Minimum direct gap and surface energy of films that contain tellurium

Here we have 14 films that contain tellurium, and for each one the table lists the minimum direct gap and surface energy, all calculated with PBE in GPAW.

```
crystal               crystal structure    film  minimum direct gap (eV)  surface energy (J/m²)
Ga2TeS2(100)                     I4_1md  14.5 Å                    1.841                   0.41
SrPbTe2(11-20)                     R-3m   9.4 Å                    1.772                   0.36
MgTe(110)                   zinc blende   6.9 Å                    2.377                   0.33
Zn3Te2S(010)                         Cm  18.9 Å                    1.194                   0.29
Zn3Cd3TeSe3S2(10-10)               P31m   6.3 Å                    1.958                   0.28
MgCd3Te2Se2(11-20)                 P3m1   6.8 Å                    1.803                   0.23
Mg2ZnTe2S(11-20)                   P3m1   6.5 Å                    2.091                   0.21
Sn2TeS3(110)                       Imm2  10.9 Å                    0.252                   0.21
AgInTe2(110)                      I-42d   4.6 Å                    1.519                   0.20
ZnCd2Te3(11-20)                    P3m1   9.2 Å                    1.460                   0.19
CdHgTeSe(11-20)                     R3m   6.8 Å                    1.073                   0.18
LiGaTe2(11-20)                      R3m  11.0 Å                    0.676                   0.15
Tl2CdSnTe4(100)                   I-42m   4.3 Å                    0.880                   0.15
SnPb3Te3Se(110)                  P4/mmm  12.9 Å                    0.594                   0.08
```

There's a trend here: go to a higher surface energy and the minimum direct gap tends to be larger too. Not every pair fits. With 0.36 J/m², SrPbTe2(11-20) has a higher surface energy than Mg2ZnTe2S(11-20) (0.21 J/m²), and still its minimum direct gap of 1.772 eV is smaller than that of Mg2ZnTe2S(11-20), 2.091 eV.

If you put Sn2TeS3(110) next to CdHgTeSe(11-20), you see the tendency fail again. The surface energy of Sn2TeS3(110) is higher (0.21 J/m² against 0.18 J/m²), but its minimum direct gap (0.252 eV) is smaller than that of CdHgTeSe(11-20) (1.073 eV). Of all the crystals here, MgTe(110) gives the largest minimum direct gap, 2.377 eV, and Sn2TeS3(110) the smallest minimum direct gap, 0.252 eV.